### Point defects in crystals that contain germanium: distance to the site's neighbours, change in volume per atom and density of states near the Fermi level

For 14 point defects in crystals that contain germanium, the distance to the site's neighbours, change in volume per atom and density of states near the Fermi level were calculated with PBEsol, using VASP 6.6.1, and are given in the following table.

| crystal | crystal structure | defect | mean distance to neighbours (Å) | change in volume (%) | DOS within 0.4 eV of the Fermi level (states/eV per atom) |
|---|---|---|---|---|---|
| Cu2GeO4 | I4_1/amd | Sb-doped, cell of 28 atoms | 1.97 | 2.769 | 0.484 |
| Si2GeC | P-4m2 | 25% B | 2.00 | 2.135 | 0.231 |
| NiPdGe | P4/nmm | 12.5% Co | 2.43 | -0.135 | 0.205 |
| Hf6Ni16Ge7 | Fm-3m | In-doped, cell of 29 atoms | 2.47 | 2.058 | 0.619 |
| Mn3Ge | Cu3Au type | 25% Si | 2.51 | -1.139 | 1.081 |
| Si3Ge4Sn3C2 | Pmm2 | 25% As | 2.53 | 0.881 | 0.275 |
| Si3Ge3SnC | Pmm2 | In-doped, cell of 32 atoms | 2.64 | -1.131 | 0.157 |
| Ti5Ge3 | P6_3/mcm | Ta-doped, cell of 32 atoms | 2.66 | 0.532 | 0.719 |
| Si5GeSn2 | R3m | Bi-doped, cell of 32 atoms | 2.71 | 2.419 | 0.144 |
| Pd3PtSi2Ge2 | Pm | 12.5% Sn | 2.72 | 1.440 | 0.276 |
| Mo3Ge | Pm-3n | 12.5% Al | 2.75 | 0.078 | 0.499 |
| SiGeSn2 | Pmm2 | 12.5% Sb | 2.76 | 1.810 | 0.146 |
| YAgGe | P-62m | Si-doped, cell of 27 atoms | 2.86 | -0.304 | 0.188 |
| Zr5Ge3 | P6_3/mcm | 8.33% Sn | 2.99 | 1.285 | 0.541 |

A relation between the distance to the site's neighbours and the change in volume per atom is not apparent from these data. The largest distance to the site's neighbours in the table belongs to Zr5Ge3 with 8.33% Sn, with 2.99 Å, and the smallest to Sb-doped Cu2GeO4, with 1.97 Å. For In-doped Hf6Ni16Ge7 and Mn3Ge with 25% Si, nearly equal values of distance to the site's neighbours (2.47 Å, 2.51 Å) are accompanied by clearly different values of change in volume per atom (2.058 %, -1.139 %).